The table lists the Poisson's ratio, elastic constant C12 and effective hole mass of 9 crystals that contain tin, as calculated with LDA in GPAW 26.7.0.

```
crystal           structure  Poisson's ratio  C12 (GPa)  hole mass (mₑ)
SnC7                  P-43m           0.2070        172            0.37
SnC             zinc blende           0.2351        105            0.21
KSnP                 P6_3mc           0.2404         24            0.36
Mg2SnS3               P-3m1           0.2678         46            0.43
Ba2SnS3               P-3m1           0.2889         31            1.46
HfSnO3     cubic perovskite           0.2977         95            0.37
SnSiO4               I4_1md           0.3034         19            1.33
SnO2                 rutile           0.3048        181            1.34
Li2ZnSnS4             I-42m           0.3268         52            0.53
```

Among the crystals listed, the effective hole mass is largest for Ba2SnS3 at 1.46 mₑ and smallest for SnC at 0.21 mₑ. Crystals with a larger effective hole mass tend to have a higher Poisson's ratio as well. This does not hold for Ba2SnS3 and Li2ZnSnS4. The effective hole mass of Ba2SnS3 is larger, 1.46 mₑ against 0.53 mₑ, while its Poisson's ratio is lower, 0.2889 against 0.3268. Averaged over the 3 crystals that contain oxygen, the effective hole mass is 1.01 mₑ. Over the other crystals it is 0.56 mₑ.